Point defects in crystals that contain gallium: defect formation energy and maximum gap near the Fermi level

Below are the defect formation energy and maximum gap near the Fermi level of 9 point defects in crystals that contain gallium, each obtained from a PBEsol calculation in Quantum ESPRESSO 7.5.

```
crystal    crystal structure                                                                                defect  defect formation energy (eV)  max. gap near the Fermi level (eV)
LaGaO3                  R-3c                                                   Ga-on-La antisite, cell of 30 atoms                         6.013                                 2.2
GaAlN2                  P3m1  N vacancy (next to 4 Al), +1.6% biaxial strain in the (0001) plane, cell of 31 atoms                         5.606                                 2.2
Ga3InO6                   Cm                                             O vacancy (site 4 of 6), cell of 29 atoms                         4.398                                 1.8
InGaZnO4                 R3m                                   O vacancy (next to 3 In and 1 Zn), cell of 27 atoms                         4.193                                 1.0
GaBSbAs                  R3m                                                          As vacancy, cell of 27 atoms                         2.558                                 0.4
Sc2GaN3                P-3m1           Li interstitial, −0.5% biaxial strain in the (0001) plane, cell of 25 atoms                         2.259                                 0.8
AlGa2P3                 Imm2                                                      H interstitial, cell of 31 atoms                         1.814                                 1.3
Ga2CdGeN4                I-4                                                   Ga-on-Ge antisite, cell of 32 atoms                         1.039                                 1.0
GaInN2                  P3m1             Li interstitial, +1% biaxial strain in the (0001) plane, cell of 37 atoms                         0.430                                 0.3
```

The Ga-on-La antisite in LaGaO3 has the highest defect formation energy in the table (6.013 eV), and the Li interstitial in GaInN2 has the lowest defect formation energy (0.430 eV). A larger maximum gap near the Fermi level mostly goes with a higher defect formation energy in this table. Compare the Ga-on-Ge antisite in Ga2CdGeN4 and the As vacancy in GaBSbAs: maximum gap near the Fermi level 1.0 eV against 0.4 eV, defect formation energy 1.039 eV against 2.558 eV. Despite the larger maximum gap near the Fermi level, the Ga-on-Ge antisite in Ga2CdGeN4 has the lower defect formation energy. Of the listed crystals, 3 contain oxygen. Their mean defect formation energy is 4.868 eV, against 2.284 eV for the remainder.

Neutral defects only. The reference for exchanged atoms is the pure elements.